**Change in volume per atom and distance to the site's neighbours computed for point defects in crystals that contain gallium**

Listed below are 6 point defects in crystals that contain gallium with their change in volume per atom and distance to the site's neighbours, as calculated with PBE in GPAW 26.7.0.

\begin{tabular}{lrrrr}
\hline
crystal & crystal structure & defect & change in volume (\%) & mean distance to neighbours (Å) \\
\hline
Ga2SbAs & P-4m2 & Zn-doped, cell of 32 atoms & -0.4 & 2.559 \\
GaInSb2 & P3m1 & 25\% Sn & -0.2 & 2.828 \\
Ga2In3 & I4/mmm & Sn-doped, cell of 25 atoms & 0.3 & 3.394 \\
GaAs & zinc blende & Cd-doped, cell of 32 atoms & 1.1 & 2.609 \\
GaBP2 & R3m & 25\% Cd & 1.2 & 2.407 \\
GaSb & wurtzite & 12.5\% Te & 1.6 & 2.795 \\
\hline
\end{tabular}

Sn-doped Ga2In3 showed the largest distance to the site's neighbours in the table (3.394 Å), while the smallest distance to the site's neighbours, 2.407 Å, was found for GaBP2 with 25% Cd. Between the change in volume per atom and the distance to the site's neighbours, the table revealed no consistent tendency.